Listed below are 14 films with (100) faces with their mean nearest-neighbour distance and band gap. All values were computed with r2SCAN using VASP 6.6.1.

| crystal | crystal structure | film | mean nearest-neighbour distance (Å) | band gap (eV) |
|---|---|---|---|---|
| MgSc2Ga2(100) | P4/mbm | 3.6 Å | 2.7662 | 0.0 |
| Ga3In2SbAs4(100) | I-4m2 | 8.4 Å | 2.5197 | 0.8 |
| IrRu3(100) | Imm2 | 6.8 Å | 2.5685 | 0.0 |
| HfCoNiSi2(100) | P4/nmm | 3.7 Å | 2.2650 | 0.0 |
| HfTiN2(100) | C2/m | 13.9 Å | 2.0928 | 0.0 |
| LiC(100) | Immm | 7.3 Å | 1.7077 | 3.8 |
| YOF(100) | P4/nmm | 5.7 Å | 2.2377 | 3.9 |
| LaCuSeO(100) | P4/nmm | 6.0 Å | 2.3301 | 1.2 |
| Lu2InPd2(100) | P4/mbm | 7.6 Å | 2.8192 | 0.0 |
| AlCuAg(100) | I4mm | 4.7 Å | 2.5621 | 0.0 |
| ThSeO(100) | P4/nmm | 6.0 Å | 2.5212 | 2.4 |
| NaBF4(100) | Cmcm | 3.4 Å | 1.5453 | 8.7 |
| ZrSiSe(100) | P4/nmm | 9.0 Å | 2.6503 | 0.0 |
| Zn2AgBO4(100) | I-42m | 7.1 Å | 1.6997 | 1.1 |

Of the crystals listed, Lu2InPd2(100) has the largest mean nearest-neighbour distance (2.8192 Å) and NaBF4(100) the smallest (1.5453 Å). The table shows a broad inverse relation between band gap and mean nearest-neighbour distance: a larger band gap usually accompanies a smaller mean nearest-neighbour distance. The trend does not hold for ThSeO(100) relative to HfTiN2(100): band gap 2.4 eV against 0.0 eV, mean nearest-neighbour distance 2.5212 Å against 2.0928 Å. The crystal with the larger band gap thus has the larger mean nearest-neighbour distance.